**Computed lattice parameter a, band gap, formation energy and density for a set of crystals of space group Imm2 that contain arsenic**

We calculated the lattice parameter a, band gap, formation energy and density of 7 crystals of space group Imm2 that contain arsenic with SCAN, using VASP, and collect the results in the table below.

| crystal | a (Å) | band gap (eV) | formation energy (eV/atom) | density (g/cm³) |
|---|---|---|---|---|
| GaIn4AsP4 | 4.13 | 0.800 | -0.330 | 4.854 |
| GaIn2SbAs2 | 4.31 | 0.000 | -0.272 | 5.582 |
| AlGaInAs3 | 4.10 | 0.807 | -0.417 | 4.934 |
| In4BAsP4 | 3.95 | 0.286 | -0.085 | 4.864 |
| AlIn4AsP4 | 4.13 | 1.125 | -0.395 | 4.574 |
| Ga5SbAs2P2 | 4.01 | 0.661 | -0.325 | 4.973 |
| B5SbAs2P2 | 3.37 | 0.623 | -0.085 | 4.731 |

The band gap and the formation energy are inversely correlated: where the band gap is larger, the formation energy is usually lower. This trend is not without exceptions. B5SbAs2P2 has a larger band gap than GaIn2SbAs2 (0.623 eV against 0.000 eV), yet its formation energy is higher (-0.085 eV/atom against -0.272 eV/atom). The largest band gap in the table belongs to AlIn4AsP4 (1.125 eV) and the smallest band gap to GaIn2SbAs2 (0.000 eV).